### Crystals of space group Im-3m: calculated volume per atom and Debye temperature

The following table reports calculated volume per atom and Debye temperature for 13 crystals of space group Im-3m, obtained with PET-OMAD-S in UPET.

```
crystal	volume per atom (Å³)	elastic Debye temperature (K)
Sr3CaPb12	29.85	136.54
Cs4I3Br	43.91	121.56
AlRu4Ge3	13.29	423.71
AgTe3	27.37	183.71
Ti4Be3Ru	13.01	488.83
Y3ScAg4	22.08	237.35
Re3MoO12	13.27	617.85
Cs4IBr3	40.17	129.96
AlGa3Ir4	13.65	319.54
Sc4CuAg3	18.67	291.84
Y4Cu3Ir	19.79	275.76
SrCa3Pb12	29.12	135.45
AgSe3	20.40	204.07
```

In general, the volume per atom decreases as the Debye temperature increases, so that a higher Debye temperature mostly goes with a smaller volume per atom. Comparing Sr3CaPb12 and SrCa3Pb12 shows a deviation from this behaviour, since Sr3CaPb12 combines a higher Debye temperature (136.54 K against 135.45 K) with a volume per atom that is larger (29.85 Å³ against 29.12 Å³). Values of the Debye temperature span the interval between 121.56 K, found for Cs4I3Br, and 617.85 K, found for Re3MoO12.